This report covers 6 crystals of space group I4/mmm. Their mean nearest-neighbour distance, density and maximum atomic spin moment were obtained from r2SCAN calculations carried out in the unnamed code and are given in the following table. Unlike the other columns, the mean atomic mass was not calculated but derived from the formula.

\begin{tabular}{lrrrr}
\hline
crystal & mean atomic mass (u) & mean nearest-neighbour distance (Å) & density (g/cm³) & max. spin moment of an atom (μB) \\
\hline
NiPt2 & 149.62 & 2.597 & 17.91 & 1.1 \\
Mn2CoNi12Pt & 66.76 & 2.488 & 9.84 & 3.6 \\
Gd2CuO4 & 63.15 & 2.130 & 8.22 & 6.9 \\
VCo2Ge2 & 62.81 & 2.390 & 7.54 & 2.3 \\
In2CoF4 & 52.08 & 2.257 & 5.23 & 2.6 \\
Nb4CrN5 & 49.37 & 2.137 & 7.85 & 2.5 \\
\hline
\end{tabular}

On the whole, density and mean atomic mass move in the same direction across the table, although individual crystals depart from this. One departure from the trend concerns Nb4CrN5 and VCo2Ge2. With a density of 7.85 g/cm³, Nb4CrN5 lies above VCo2Ge2 at 7.54 g/cm³, but its mean atomic mass, 49.37 u, is lower than that of VCo2Ge2, 62.81 u. Although the atoms of VCo2Ge2 are heavier, it is the less dense of the two because they take up more room, with a volume per atom of 13.8 Å³ against 10.4 Å³ for Nb4CrN5.